The table below lists the gap between filled and empty levels and defect formation energy of 6 point defects in crystals that contain carbon, all calculated with PBE in VASP.

```
crystal,crystal structure,defect,gap between filled and empty levels (eV),defect formation energy (eV)
HfC,P6_3mc,"H interstitial, cell of 33 atoms",0.0,0.3
ZrSnC2,P3m1,"Zr vacancy (site 3 of 4), cell of 47 atoms",0.0,8.0
Cs2CdFeC6N6,Fm-3m,"Cs vacancy, cell of 31 atoms",0.0,3.9
SiSnC2,P-4m2,"Sn-on-Si antisite, cell of 32 atoms",1.2,1.9
SiC,P6_3mc,"C-on-Si antisite (site 2 of 2), −0.75% biaxial strain in the (0001) plane, cell of 32 atoms",1.5,3.1
Si3Ge2C5,P3m1,"C-on-Ge antisite (site 1 of 2), cell of 40 atoms",1.6,2.5
```

Of all the crystals, 3 contain silicon. Their mean gap between filled and empty levels is 1.4 eV, against 0.0 eV for the remaining ones. We see no clear connection between the gap between filled and empty levels and the defect formation energy across these crystals. Each defect is neutral, and any atom added or removed is exchanged with its pure element.